This table lists the minimum direct gap, effective electron mass and effective hole mass of 10 crystals that contain selenium, as calculated with EV93 in VASP 6.6.1. All calculations start from structures relaxed with r2SCAN.

```
crystal      structure  minimum direct gap (eV)  electron mass (mₑ)  hole mass (mₑ)
Li2GeSe3          Imm2                    1.067                 0.4             1.0
Sr2Au2SeSF2       P4mm                    0.794                 0.4             0.8
Mg2CdSeS2       Cmc2_1                    3.130                 0.3             0.8
MgGa2Se4         I-42m                    1.788                 0.2             0.7
Al2GeSe          I-42d                    1.794                 0.4             0.6
MgCd4Te3Se2        R3m                    0.921                 0.1             0.3
ZnCd4Te3Se2        R3m                    0.879                 0.1             0.3
Zn2CdHgSe4         R3m                    0.684                 0.1             0.3
CdHg2SeS2       Cmc2_1                    0.480                 0.1             0.2
Cd4HgTe3Se2        R3m                    0.487                 0.1             0.2
```

Minimum direct gap ranges from 0.480 eV for CdHg2SeS2 to 3.130 eV for Mg2CdSeS2. Where the minimum direct gap is larger, the effective hole mass tends to be larger too. Al2GeSe and Sr2Au2SeSF2 go against this tendency. The minimum direct gap of Al2GeSe is larger (1.794 eV against 0.794 eV), but its effective hole mass is smaller (0.6 mₑ against 0.8 mₑ).